**Net spin moment per atom, mean nearest-neighbour distance and density of states near the Fermi level for a set of films that contain platinum**

Below are the net spin moment per atom, mean nearest-neighbour distance and density of states near the Fermi level of 12 films that contain platinum. The values are results of PBEsol calculations carried out with the unnamed plane-wave code.

```json
[
  {"crystal": "Ni6Pt(11-20)", "crystal structure": "R-3m", "film": "6.4 Å", "net moment per atom (μB)": 0.673, "mean nearest-neighbour distance (Å)": 2.3722, "DOS within 0.2 eV of the Fermi level (states/eV per atom)": 1.7},
  {"crystal": "CoPt3(111)", "crystal structure": "Cu3Au type", "film": "8.8 Å", "net moment per atom (μB)": 0.700, "mean nearest-neighbour distance (Å)": 2.6508, "DOS within 0.2 eV of the Fermi level (states/eV per atom)": 1.5},
  {"crystal": "FeNi2Pt2(10-11)", "crystal structure": "R-3m", "film": "6.9 Å", "net moment per atom (μB)": 0.889, "mean nearest-neighbour distance (Å)": 2.4501, "DOS within 0.2 eV of the Fermi level (states/eV per atom)": 1.4},
  {"crystal": "CoPt(11-20)", "crystal structure": "WC type", "film": "6.7 Å", "net moment per atom (μB)": 1.161, "mean nearest-neighbour distance (Å)": 2.4639, "DOS within 0.2 eV of the Fermi level (states/eV per atom)": 1.4},
  {"crystal": "Fe3Pt(111)", "crystal structure": "Cu3Au type", "film": "8.5 Å", "net moment per atom (μB)": 2.139, "mean nearest-neighbour distance (Å)": 2.5675, "DOS within 0.2 eV of the Fermi level (states/eV per atom)": 1.2},
  {"crystal": "Co3Ni2Pt(001)", "crystal structure": "I4_1/amd", "film": "21.0 Å", "net moment per atom (μB)": 1.175, "mean nearest-neighbour distance (Å)": 2.4644, "DOS within 0.2 eV of the Fermi level (states/eV per atom)": 1.2},
  {"crystal": "Co4Pd2Pt(100)", "crystal structure": "–", "film": "10 Å, Pt at the surface", "net moment per atom (μB)": 1.204, "mean nearest-neighbour distance (Å)": 2.4625, "DOS within 0.2 eV of the Fermi level (states/eV per atom)": 1.1},
  {"crystal": "FeCo2Ni2Pt(001)", "crystal structure": "–", "film": "10 Å, Fe at the surface", "net moment per atom (μB)": 1.368, "mean nearest-neighbour distance (Å)": 2.4770, "DOS within 0.2 eV of the Fermi level (states/eV per atom)": 1.0},
  {"crystal": "MnPt3(111)", "crystal structure": "–", "film": "9 Å, Mn at the surface", "net moment per atom (μB)": 1.091, "mean nearest-neighbour distance (Å)": 2.6970, "DOS within 0.2 eV of the Fermi level (states/eV per atom)": 1.0},
  {"crystal": "Fe5Ni4Pt(110)", "crystal structure": "P4/mmm", "film": "5.4 Å", "net moment per atom (μB)": 1.747, "mean nearest-neighbour distance (Å)": 2.4429, "DOS within 0.2 eV of the Fermi level (states/eV per atom)": 1.0},
  {"crystal": "GdPt3(111)", "crystal structure": "Cu3Au type", "film": "9.4 Å", "net moment per atom (μB)": 1.782, "mean nearest-neighbour distance (Å)": 2.8269, "DOS within 0.2 eV of the Fermi level (states/eV per atom)": 0.9},
  {"crystal": "Fe3NiPdPt(010)", "crystal structure": "Amm2", "film": "7.4 Å", "net moment per atom (μB)": 1.685, "mean nearest-neighbour distance (Å)": 2.4796, "DOS within 0.2 eV of the Fermi level (states/eV per atom)": 0.9}
]
```

Crystals with a larger net spin moment per atom mostly have a lower density of states near the Fermi level. The trend is broken by Fe3Pt(111) and FeCo2Ni2Pt(001). With 2.139 μB, Fe3Pt(111) has a larger net spin moment per atom than FeCo2Ni2Pt(001) with 1.368 μB, but the density of states near the Fermi level of Fe3Pt(111) (1.2 states/eV per atom) is higher than that of FeCo2Ni2Pt(001) (1.0 states/eV per atom). The net spin moment per atom is largest for Fe3Pt(111) (2.139 μB) and smallest for Ni6Pt(11-20) (0.673 μB). Of the crystals in the table, 5 contain iron. Their mean net spin moment per atom is 1.566 μB, while that of the others is 1.112 μB.